# Worked example: elastic constant C11 and volume per atom of crystals that contain tin

Consider the 6 crystals that contain tin in the table below, whose elastic constant C11 and volume per atom have been obtained from PBE+D3(BJ) calculations run in SIESTA.

| crystal | C11 (GPa) | volume per atom (Å³) |
|---|---|---|
| KAgSnF6 (F-43m) | 67.06 | 19.298 |
| ZnSnO2 (P4mm) | 90.41 | 16.307 |
| MgSnN2 (R3m) | 212.66 | 14.470 |
| CdSnO3 (R32) | 229.34 | 13.326 |
| SiSnC2 (P6_3mc) | 321.37 | 13.287 |
| Li2SnF6 (P-31m) | 103.33 | 10.941 |

Of all the crystals in the table, SiSnC2 has the highest elastic constant C11, 321.37 GPa, and KAgSnF6 the lowest, 67.06 GPa. As a rule, though not without exceptions, a larger volume per atom goes together with a lower elastic constant C11 in this table. CdSnO3 and Li2SnF6 go against this tendency. CdSnO3 has the larger volume per atom (13.326 Å³ against 10.941 Å³), yet its elastic constant C11 is higher: 229.34 GPa against 103.33 GPa.